### Results for crystals of space group Pmmm that contain oxygen: density and mean nearest-neighbour distance

This table contains density and mean nearest-neighbour distance of 10 crystals of space group Pmmm that contain oxygen, computed at the SevenNet-l3i5 level with SevenNet 0.13.0. The mean atomic mass is not a calculated result. It follows directly from the chemical formula.

```
crystal     density (g/cm³)  mean nearest-neighbour distance (Å)  mean atomic mass (u)
WSi2PbO8               7.31                               1.9012                  47.9
HfSi2PbO8              7.17                               1.8948                  47.5
BaSrZrHfO6             6.63                               2.2626                  59.1
BaCaZrHfO6             6.17                               2.2522                  54.3
Zr3GeO8                6.02                               2.1551                  39.5
SrCaTiNbO6             4.74                               2.1527                  36.4
Si3GeO8                4.68                               1.7958                  23.7
ZrTiO4                 4.65                               2.0267                  33.8
CaCuTeO                4.57                               2.3626                  61.8
Li7InO4                2.74                               1.9205                  18.9
```

- Of the listed crystals, CaCuTeO has the largest mean nearest-neighbour distance, at 2.3626 Å, and Si3GeO8 the smallest, at 1.7958 Å.
- In general, the mean nearest-neighbour distance is larger where the mean atomic mass is higher.
- An exception is seen for WSi2PbO8 and SrCaTiNbO6: WSi2PbO8 has the higher mean atomic mass of the two (47.9 u against 36.4 u), yet its mean nearest-neighbour distance is smaller (1.9012 Å against 2.1527 Å).